### Calculated lattice parameter c, lattice parameter b and mean nearest-neighbour distance of crystals of space group Pmmn that contain copper

We calculated the lattice parameter c, lattice parameter b and mean nearest-neighbour distance of 6 crystals of space group Pmmn that contain copper with PBEsol, using Quantum ESPRESSO, and collect the results in the table below.

```
crystal   c (Å)  b (Å)  mean nearest-neighbour distance (Å)
CoCu     5.0079  3.489                               2.4230
AlCu     5.0846  3.642                               2.4829
CuPt     5.2855  3.759                               2.5560
AlCu3    4.4576  5.138                               2.5579
Cu3Ge    4.5220  5.208                               2.5633
Cu3Sn    4.7731  5.436                               2.5966
```

The largest lattice parameter b in the table belongs to Cu3Sn (5.436 Å) and the smallest lattice parameter b to CoCu (3.489 Å). Sorting the crystals by mean nearest-neighbour distance gives exactly the same order as sorting them by lattice parameter b, without exception.